Crystals with the half-Heusler structure: bulk modulus, longitudinal speed of sound, mean nearest-neighbour distance and density

This table holds 6 crystals with the half-Heusler structure. The bulk modulus, longitudinal speed of sound, mean nearest-neighbour distance and density shown for each were calculated with vdW-DF-C09 in SIESTA.

| crystal | bulk modulus (GPa) | longitudinal speed of sound (km/s) | mean nearest-neighbour distance (Å) | density (g/cm³) |
|---|---|---|---|---|
| LiZnN | 161.80 | 8.01 | 2.1110 | 4.949 |
| HfNF | 206.55 | 5.16 | 2.2225 | 10.389 |
| ZrNF | 213.40 | 7.20 | 2.2403 | 5.959 |
| LiZnP | 70.91 | 6.30 | 2.4749 | 3.675 |
| LiGaSi | 60.83 | 6.02 | 2.5411 | 3.443 |
| HfPtSi | 183.08 | 4.82 | 2.6237 | 11.993 |

A higher longitudinal speed of sound tends to come with a smaller mean nearest-neighbour distance here, although the pattern is not strict. Not every pair fits. The mean nearest-neighbour distance of LiZnP is larger than that of HfNF (2.4749 Å against 2.2225 Å), although the longitudinal speed of sound of LiZnP is higher (6.30 km/s against 5.16 km/s).

If I take only the 3 crystals that contain nitrogen, the mean longitudinal speed of sound is 6.79 km/s. Without them it is 5.71 km/s. No crystal in the table has a longitudinal speed of sound above that of LiZnN (8.01 km/s) or below that of HfPtSi (4.82 km/s).